### Listing of gap between filled and empty levels, distance to the site's neighbours and change in volume per atom for nitrogen-doped crystals that contain oxygen

All values below come from PBEsol calculations in Quantum ESPRESSO and give the gap between filled and empty levels, distance to the site's neighbours and change in volume per atom of 15 nitrogen-doped crystals that contain oxygen.

```
crystal,crystal structure,defect,gap between filled and empty levels (eV),mean distance to neighbours (Å),change in volume (%)
IClO,R-3,"N-doped, cell of 36 atoms",0.000,1.9614,-0.266
MgZn2CdO4,Pm,"N-doped, cell of 32 atoms",0.186,2.0513,0.140
Ba2ZrTiO6,P4mm,"N-doped, cell of 40 atoms",0.000,1.9021,0.174
AlInCu2O4,P2/m,"N-doped, cell of 32 atoms",0.000,1.9679,0.266
InCuO2,R-3m,"N-doped, cell of 28 atoms",0.000,1.7865,0.302
GaInO3,R32,"N-doped, cell of 40 atoms",0.531,1.9772,0.427
Ba3Ti2O7,Fmm2,"N-doped, cell of 24 atoms",0.000,2.0610,0.520
Y3ScO6,P3m1,"N-doped, cell of 30 atoms",0.209,2.2380,0.650
Ba3Hf2SnO9,P-3m1,"N-doped, cell of 30 atoms",0.000,2.1431,0.650
NaAlH2CO5,Imma,"N-doped, cell of 40 atoms",1.000,1.3021,0.696
YClO,P4/nmm,"N-doped, cell of 24 atoms",0.150,2.2665,0.882
SnSiO4,Cmmm,"N-doped, cell of 24 atoms",0.473,1.7836,0.997
ZrHfTi2O8,Pm,"N-doped, cell of 24 atoms",0.480,1.9625,1.073
Na2PHO4,P2_1,"N-doped, cell of 32 atoms",0.603,1.6114,1.277
Nb2O5,Pbam,"N-doped, cell of 28 atoms",0.821,1.9571,5.399
```

- Splitting the table gives a mean gap between filled and empty levels of 0.000 eV for the 3 crystals that contain barium and 0.371 eV for the rest.
- As a rule, where the change in volume per atom is larger, the gap between filled and empty levels is larger too.
- Exceptions exist, among them N-doped YClO and N-doped GaInO3. The change in volume per atom of N-doped YClO is larger (0.882 % versus 0.427 %), while its gap between filled and empty levels is smaller (0.150 eV versus 0.531 eV).
- N-doped Ba3Ti2O7 and N-doped MgZn2CdO4 likewise go against the tendency. The change in volume per atom of N-doped Ba3Ti2O7 is larger (0.520 % against 0.140 %), while its gap between filled and empty levels is smaller (0.000 eV against 0.186 eV for N-doped MgZn2CdO4).